## Results for films that contain arsenic: band gap and electron affinity

Listed below are 11 films that contain arsenic together with their band gap and electron affinity, as obtained from calculations with WC in SIESTA 5.4.2. Prior to these calculations, the structures had been relaxed with PBEsol.

| crystal | crystal structure | film | band gap (eV) | electron affinity (eV) |
|---|---|---|---|---|
| Ca4As2O(100) | I4/mmm | 9.0 Å | 1.106 | 1.50 |
| CaCd2As2(11-20) | P-3m1 | 4.4 Å | 1.312 | 3.37 |
| Ga5SbAs4(11-20) | R3m | 4.1 Å | 1.504 | 3.59 |
| GaAs(11-20) | wurtzite | 4.0 Å | 1.811 | 3.66 |
| Tl3AsSe3(11-20) | R3m | 14.7 Å | 0.865 | 3.69 |
| TiRhAs(110) | – | 8 Å, As at the surface | 0.167 | 3.82 |
| GaIn4As5(11-20) | R3m | 8.5 Å | 1.020 | 3.90 |
| AlGa2Sb2As(010) | Imm2 | 8.5 Å | 0.679 | 3.91 |
| MgSiAs2(110) | I-42d | 10.5 Å | 0.927 | 4.17 |
| GaAlAs2(11-20) | P3m1 | 6.0 Å | 0.850 | 4.46 |
| AlGaSbAs(11-20) | P3m1 | 6.3 Å | 0.483 | 4.46 |

The electron affinity and the band gap show a broad tendency to run in opposite directions. Crystals with a larger electron affinity mostly have a smaller band gap. The trend does not hold for all pairs. The electron affinity of GaAs(11-20) is larger than that of Ca4As2O(100) (3.66 eV against 1.50 eV), but its band gap is larger (1.811 eV against 1.106 eV). Separating out the 3 crystals that contain aluminium gives a mean electron affinity of 4.28 eV for this subset and 3.46 eV for the others. The crystals GaAs(11-20) and Tl3AsSe3(11-20) have nearly the same electron affinity (3.66 eV and 3.69 eV) but clearly different values of band gap (1.811 eV and 0.865 eV).